Calculated change in volume per atom, distance to the site's neighbours and maximum gap near the Fermi level of point defects in crystals that contain silicon

The table lists the change in volume per atom, distance to the site's neighbours and maximum gap near the Fermi level of 6 point defects in crystals that contain silicon. All values come from calculations with r2SCAN+D3(BJ) in the unnamed code.

```
crystal,crystal structure,defect,change in volume (%),mean distance to neighbours (Å),max. gap near the Fermi level (eV)
SiGeSn2O8,Imm2,"Al-doped, cell of 48 atoms",-1.7,1.9133,2.85
InSiTe3,P-31m,"Bi-doped, cell of 30 atoms",-0.6,2.6532,0.23
RuSi,P2_13,"Tc-doped, cell of 32 atoms",0.2,2.6820,0.22
Si3SnC4,P-43m,"Bi-doped, cell of 64 atoms",0.5,2.1508,2.08
SiSe2,Ibam,"In-doped, cell of 48 atoms",0.8,2.5778,2.06
Ca2SiO4,I4/mmm,"Ga-doped, cell of 35 atoms",3.0,1.9239,5.00
```

No crystal here exceeds Tc-doped RuSi in distance to the site's neighbours (2.6820 Å), and none falls below Al-doped SiGeSn2O8 (1.9133 Å). Crystals with a larger distance to the site's neighbours tend to have a smaller maximum gap near the Fermi level, though not in every case. One exception involves Ga-doped Ca2SiO4 and Al-doped SiGeSn2O8. The distance to the site's neighbours of Ga-doped Ca2SiO4 (1.9239 Å) exceeds that of Al-doped SiGeSn2O8 (1.9133 Å), while its maximum gap near the Fermi level (5.00 eV) is larger than that of Al-doped SiGeSn2O8 (2.85 eV). The distance to the site's neighbours hardly differs between Al-doped SiGeSn2O8 and Ga-doped Ca2SiO4, at 1.9133 Å and 1.9239 Å, while the maximum gap near the Fermi level differs clearly, at 2.85 eV and 5.00 eV.